## Calculated maximum gap near the Fermi level and maximum atomic spin moment of point defects in crystals that contain oxygen

For 8 point defects in crystals that contain oxygen, we worked out the maximum gap near the Fermi level and maximum atomic spin moment. The method was r2SCAN+rVV10, and the program was VASP. The table shows the values. The crystal structures were relaxed with PBEsol before these calculations.

```
crystal     crystal structure                                                                    defect  max. gap near the Fermi level (eV)  max. spin moment of an atom (μB)
CaSiO3                    P-1                                                Ga-doped, cell of 30 atoms                                5.07                               0.2
TiSi2O6                    C2                                                Nb-doped, cell of 36 atoms                                4.34                               0.8
Al2SiO5                   P-1                                Si vacancy (site 1 of 2), cell of 31 atoms                                4.04                               0.7
Ba2SrTi3O9               P4mm                                Ti vacancy (site 3 of 3), cell of 29 atoms                                1.99                               0.5
GeNi2O4                spinel                                              Ni vacancy, cell of 27 atoms                                0.68                               1.6
K2NiO2                 I4/mmm  Cu interstitial, −1% biaxial strain in the (001) plane, cell of 26 atoms                                0.64                               1.3
MnCr2O4                I4_1md                                                 P-doped, cell of 28 atoms                                0.52                               4.4
Mn3O4                I4_1/amd                                                Fe-doped, cell of 28 atoms                                0.50                               4.3
```

In most cases, a larger maximum atomic spin moment goes with a smaller maximum gap near the Fermi level. There may be exceptions. Nb-doped TiSi2O6 and the Ti vacancy in Ba2SrTi3O9 go against this trend. The maximum atomic spin moment of Nb-doped TiSi2O6 is larger (0.8 μB against 0.5 μB). But its maximum gap near the Fermi level is larger (4.34 eV against 1.99 eV).

The maximum atomic spin moment is largest for P-doped MnCr2O4, at 4.4 μB. It is smallest for Ga-doped CaSiO3, at 0.2 μB. The 3 crystals that contain silicon have a mean maximum atomic spin moment of 0.6 μB. For the rest, the mean is 2.4 μB.